We calculated the change in volume per atom and distance to the site's neighbours of 10 point defects in crystals that contain indium with MACE-MPA-0, using MACE 0.3.16. The table collects the results.

```
crystal    crystal structure                     defect  change in volume (%)  mean distance to neighbours (Å)
InCu3O2                 R-3m                   8.33% Pb                   2.8                             2.50
Al2GaInN4                 Pm                      25% C                   2.7                             2.03
AlInAs2                I-42d                     25% Pb                   1.9                             2.78
In3Pd2                 P-3m1                    3.7% Pb                   0.7                             2.86
Ga4InAs4P                 Cm                   8.33% Zn                   0.1                             2.45
In2AsP                  R-3m                   14.3% Si                  -0.2                             2.83
SrInCdSb2               P3m1                   8.33% Sn                  -0.8                             2.95
AlIn5As6                  Cm  P-doped, cell of 24 atoms                  -1.0                             2.56
In7Ag4Bi                Amm2                   14.3% Cd                  -1.1                             3.44
RbIn6Au4               P-6m2                   12.5% Cu                  -1.4                             2.87
```

The distance to the site's neighbours ranges from 2.03 Å for Al2GaInN4 with 25% C up to 3.44 Å for In7Ag4Bi with 14.3% Cd. Crystals with a larger change in volume per atom mostly have a smaller distance to the site's neighbours. In3Pd2 with 3.7% Pb and P-doped AlIn5As6 go against this. In3Pd2 with 3.7% Pb has the larger change in volume per atom, 0.7 % to -1.0 %, while its distance to the site's neighbours of 2.86 Å is larger than the 2.56 Å of P-doped AlIn5As6. Split the table: 3 crystals contain aluminium. Their mean distance to the site's neighbours is 2.46 Å, against 2.84 Å for the rest.